We used MACE with MACE-MPA-0 to calculate the mean nearest-neighbour distance and formation energy of 16 crystals that contain antimony. The table shows the values.

```
crystal      structure  mean nearest-neighbour distance (Å)  formation energy (eV/atom)
Sb2O5             Cmmm                               1.9607                       -1.36
ScSbO4            Cmmm                               2.0200                       -2.50
NaSbO3             R-3                               2.0729                       -1.80
Na2BiSbO6           R3                               2.1042                       -1.56
LaRu2SbO6           R3                               2.1117                       -1.66
Bi2Sb2PClO4         Cm                               2.2966                       -1.03
Al6SbAs3P2          Cm                               2.4328                       -0.46
Al2SbAs         Pmn2_1                               2.5208                       -0.30
AlSb2AsP2        I-4m2                               2.5531                        0.01
AlGaSb4As6        P3m1                               2.6180                       -0.05
Al2Ga2InSb5        R3m                               2.6970                       -0.15
WSb2              Fdd2                               2.7192                        0.32
Ta2NbSb           Ama2                               2.7230                       -0.17
AuSb2             Pa-3                               2.8142                       -0.08
EuMg2Sb2         P-3m1                               2.9671                       -0.75
GaSbTe2Se         Imm2                               2.9675                       -0.13
```

The formation energy is highest for WSb2 and lowest for ScSbO4. In general, a higher formation energy goes with a larger mean nearest-neighbour distance, with some exceptions. An exception is AlSb2AsP2. Its formation energy is higher than that of EuMg2Sb2 (0.01 eV/atom against -0.75 eV/atom), but its mean nearest-neighbour distance is smaller: 2.5531 Å against 2.9671 Å. WSb2 and GaSbTe2Se are also an exception. WSb2 has the higher formation energy (0.32 eV/atom against -0.13 eV/atom), yet its mean nearest-neighbour distance is smaller (2.7192 Å against 2.9675 Å).